# Lattice parameter a, net spin moment per atom and formation energy across crystals of the CsCl type

6 crystals of the CsCl type listed. Their lattice parameter a, net spin moment per atom and formation energy were calculated with SCAN, run in GPAW. Not computed: mean atomic mass. It is fixed by the formula.

| crystal | a (Å) | mean atomic mass (u) | net moment per atom (μB) | formation energy (eV/atom) |
|---|---|---|---|---|
| FePd | 3.0316 | 81.13 | 1.77 | −0.1008 |
| FePt | 3.0288 | 125.46 | 1.80 | −0.2912 |
| MnRh | 3.0228 | 78.92 | 2.07 | −0.4067 |
| FeRh | 2.9899 | 79.38 | 2.20 | −0.2945 |
| FeCo | 2.8373 | 57.39 | 2.42 | −0.2628 |
| FeNi | 2.8354 | 57.27 | 1.93 | −0.0152 |

The net spin moment per atom of FeCo is the largest here, 2.42 μB. That of FePd is the smallest, 1.77 μB. Trend: larger lattice parameter a, smaller net spin moment per atom. It holds for most rows, not all.

One case that does not fit: FeRh against FeNi. The lattice parameter a of FeRh is larger (2.9899 Å against 2.8354 Å). Its net spin moment per atom is larger (2.20 μB against 1.93 μB). Series with one element swapped down its group: FeNi 1.93 μB, FePd 1.77 μB, FePt 1.80 μB. Net spin moment per atom has no consistent trend. FeCo and FeNi have nearly the same lattice parameter a (2.8373 Å and 2.8354 Å). Their net spin moments per atom differ clearly: 2.42 μB and 1.93 μB.